Mean nearest-neighbour distance and electron affinity for a set of films that contain zinc

I calculated the mean nearest-neighbour distance and electron affinity of 9 films that contain zinc with PBE in VASP 6.6.1, and the results are in the table below.

| crystal | crystal structure | film | mean nearest-neighbour distance (Å) | electron affinity (eV) |
|---|---|---|---|---|
| Zn4CdTe4S(100) | Imm2 | 4.3 Å | 2.499 | 3.24 |
| ZnTe(110) | – | 9 Å, Te at the surface | 2.627 | 3.50 |
| Zn3HgS4(010) | Cm | 3.9 Å | 2.297 | 3.69 |
| HgZnTe2(11-20) | R3m | 11.3 Å | 2.700 | 4.26 |
| MgZn2CdO4(11-20) | P3m1 | 5.0 Å | 1.957 | 4.27 |
| ZnAlInS4(11-20) | R3m | 7.9 Å | 2.333 | 4.36 |
| ZnO(10-10) | wurtzite | 11.4 Å | 1.947 | 4.91 |
| ZnHgO2(110) | Cmmm | 6.1 Å | 2.004 | 5.30 |
| ZnSnO3(100) | C2/m | 12.6 Å | 1.985 | 5.58 |

The smallest mean nearest-neighbour distance belongs to ZnO(10-10), at 1.947 Å. The largest belongs to HgZnTe2(11-20), at 2.700 Å. Crystals with a larger electron affinity mostly have a smaller mean nearest-neighbour distance. HgZnTe2(11-20) and Zn4CdTe4S(100) go against this. The electron affinity of HgZnTe2(11-20) is larger (4.26 eV against 3.24 eV), but its mean nearest-neighbour distance is larger than that of Zn4CdTe4S(100) (2.700 Å against 2.499 Å). ZnHgO2(110) and MgZn2CdO4(11-20) go against the tendency as well: ZnHgO2(110) has the larger electron affinity (5.30 eV against 4.27 eV), yet its mean nearest-neighbour distance of 2.004 Å is larger than the 1.957 Å of MgZn2CdO4(11-20). HgZnTe2(11-20) and MgZn2CdO4(11-20) are a useful pair here: almost the same electron affinity (4.26 eV versus 4.27 eV), but a clearly different mean nearest-neighbour distance (2.700 Å versus 1.957 Å).